### Computed electron affinity and minimum direct gap for films with (11-20) faces

This table covers 11 films with (11-20) faces. For each it gives electron affinity and minimum direct gap, as calculated with optB86b-vdW using VASP 6.6.1. The structures were not relaxed with the method used here. They were relaxed with PBE first.

\begin{tabular}{lrrrr}
\hline
crystal & crystal structure & film & electron affinity (eV) & minimum direct gap (eV) \\
\hline
LaTiTaO6(11-20) & P312 & 10.5 Å & 4.1 & 2.9 \\
ZnBeO2(11-20) & P3m1 & 8.9 Å & 3.8 & 2.4 \\
La2SO2(11-20) & P-3m1 & 6.1 Å & 2.1 & 2.1 \\
Pb5TeS4(11-20) & R-3m & 8.6 Å & 3.6 & 1.3 \\
ScAlAs2(11-20) & R-3m & 3.8 Å & 4.1 & 1.1 \\
CdSnTe2(11-20) & R-3m & 8.9 Å & 4.4 & 0.9 \\
Ge3Sn(11-20) & R3m & 8.5 Å, H-capped & 4.0 & 0.6 \\
LiGaTe2(11-20) & – & 11 Å, Te at the surface & 4.7 & 0.6 \\
GaIn2As3(11-20) & – & 11 Å, As at the surface & 4.4 & 0.6 \\
ZnGeAsP(11-20) & R3m & 8.0 Å & 4.8 & 0.5 \\
Cd2SeS(11-20) & R-3m & 8.0 Å & 5.2 & 0.2 \\
\hline
\end{tabular}

Where the electron affinity is larger, the minimum direct gap is mostly smaller. This does not hold for LaTiTaO6(11-20) and Pb5TeS4(11-20). LaTiTaO6(11-20) has the larger electron affinity of the two, 4.1 eV against 3.6 eV. Its minimum direct gap of 2.9 eV is larger than the 1.3 eV of Pb5TeS4(11-20). Of these crystals, LaTiTaO6(11-20) has the largest minimum direct gap, at 2.9 eV. Cd2SeS(11-20) has the smallest minimum direct gap, at 0.2 eV. The table can be split by whether the crystals contain oxygen. The 3 that do have a mean minimum direct gap of 2.5 eV. The others have a mean of 0.7 eV.